### Computed density and lattice parameter c in crystals of space group P6_3/mmc that contain oxygen

For this exercise I calculated the density and lattice parameter c of 10 crystals of space group P6_3/mmc that contain oxygen with AM05, running VASP, and collected the results in the table below. The mean atomic mass column is taken from the formula, not from the calculations.

| crystal | density (g/cm³) | c (Å) | mean atomic mass (u) |
|---|---|---|---|
| InCuO2 | 6.35 | 11.543 | 52.59 |
| GeO2 | 2.78 | 9.159 | 34.88 |
| TiO2 | 1.82 | 9.628 | 26.62 |
| GaCuO2 | 6.26 | 11.431 | 41.32 |
| TlCuO2 | 8.09 | 11.663 | 74.98 |
| CuScO2 | 4.61 | 11.324 | 35.12 |
| VCuO2 | 6.13 | 12.179 | 36.62 |
| AlCuO2 | 5.11 | 11.287 | 30.63 |
| SnO2 | 2.89 | 10.213 | 50.24 |
| SiO2 | 1.94 | 8.587 | 20.03 |

No crystal in the table has a lattice parameter c above that of VCuO2 (12.179 Å) or below that of SiO2 (8.587 Å). A larger lattice parameter c tends to come with a higher density here, although the pattern is not strict. Not every pair fits. The density of VCuO2 is lower than that of InCuO2 (6.13 g/cm³ against 6.35 g/cm³), although the lattice parameter c of VCuO2 is larger (12.179 Å against 11.543 Å). Take the series AlCuO2 11.287 Å, GaCuO2 11.431 Å, InCuO2 11.543 Å, TlCuO2 11.663 Å. One element goes down its group step by step, and each step raises the lattice parameter c.